## Calculated mean nearest-neighbour distance, density and net spin moment per atom of crystals of space group Cmcm

The table below lists the mean nearest-neighbour distance, density and net spin moment per atom of 11 crystals of space group Cmcm, all calculated with PBEsol in VASP 6.6.1.

```
crystal  mean nearest-neighbour distance (Å)  density (g/cm³)  net moment per atom (μB)
VPO4                                    1.61             3.80                       0.3
CoSO4                                   1.57             3.93                       0.5
NiSO4                                   1.57             4.09                       0.3
NaCoF3                                  2.07             4.15                       0.6
VCdO3                                   1.86             4.36                       0.2
CrNiO4                                  1.70             4.36                       0.3
MnAgO2                                  1.97             6.63                       1.0
Ni4O5                                   1.91             6.77                       0.1
Fe3NiB2                                 2.11             7.95                       0.9
FeNi2                                   2.44             9.00                       1.3
Fe2CoPd                                 2.43             9.49                       1.8
```

Looking down the density column, the largest value belongs to Fe2CoPd (9.49 g/cm³) and the smallest to VPO4 (3.80 g/cm³). If we order the crystals by density, the mean nearest-neighbour distance mostly increases along the list as well. Not every pair follows this. Although Ni4O5 has a higher density than NaCoF3 (6.77 g/cm³ against 4.15 g/cm³), its mean nearest-neighbour distance is smaller (1.91 Å against 2.07 Å). Splitting the table helps: the 3 crystals that contain iron average 8.81 g/cm³ in density, while the others average 4.76 g/cm³. With densities of 4.09 g/cm³ and 4.15 g/cm³, NiSO4 and NaCoF3 are close in density, but their mean nearest-neighbour distances (1.57 Å and 2.07 Å) are not.